**The elastic constant C11 and maximum zone-centre phonon frequency without LO shift of crystals of space group Pm-3m**

Calculations with PET-OMat-S, run in UPET 0.3.1, supply the elastic constant C11 and maximum zone-centre phonon frequency without LO shift of the 11 crystals of space group Pm-3m in the table.

```
crystal	C11 (GPa)	max. phonon at Γ, no LO shift (cm⁻¹)
Mn4C	478.2	742.29
Li3TaTe4	106.9	298.20
V8Co3Ni	185.3	277.15
Mg3ZnSe4	109.9	212.36
Re3SnC	472.9	575.07
SrCo3O4	225.8	576.90
MnIr3N	343.1	261.56
Mn15Co	137.4	275.10
Cd3PbSe4	102.0	133.79
YTi3N4	445.9	678.11
TiCo3C	384.9	617.48
```

Cd3PbSe4 has the lowest elastic constant C11 of the set and Mn4C the highest, with 102.0 GPa and 478.2 GPa. A higher elastic constant C11 usually goes with a higher maximum zone-centre phonon frequency without LO shift, although the trend is not strict. One exception involves MnIr3N and Li3TaTe4. Although MnIr3N has the higher elastic constant C11, with 343.1 GPa against 106.9 GPa, its maximum zone-centre phonon frequency without LO shift of 261.56 cm⁻¹ is lower than that of Li3TaTe4, 298.20 cm⁻¹. A further exception involves Re3SnC and TiCo3C. The elastic constant C11 of Re3SnC is higher than that of TiCo3C (472.9 GPa versus 384.9 GPa), but the maximum zone-centre phonon frequency without LO shift of Re3SnC, at 575.07 cm⁻¹, is lower than the 617.48 cm⁻¹ of TiCo3C. Averaged over the 3 crystals that contain carbon, the elastic constant C11 comes to 445.3 GPa, compared with 207.0 GPa for the rest.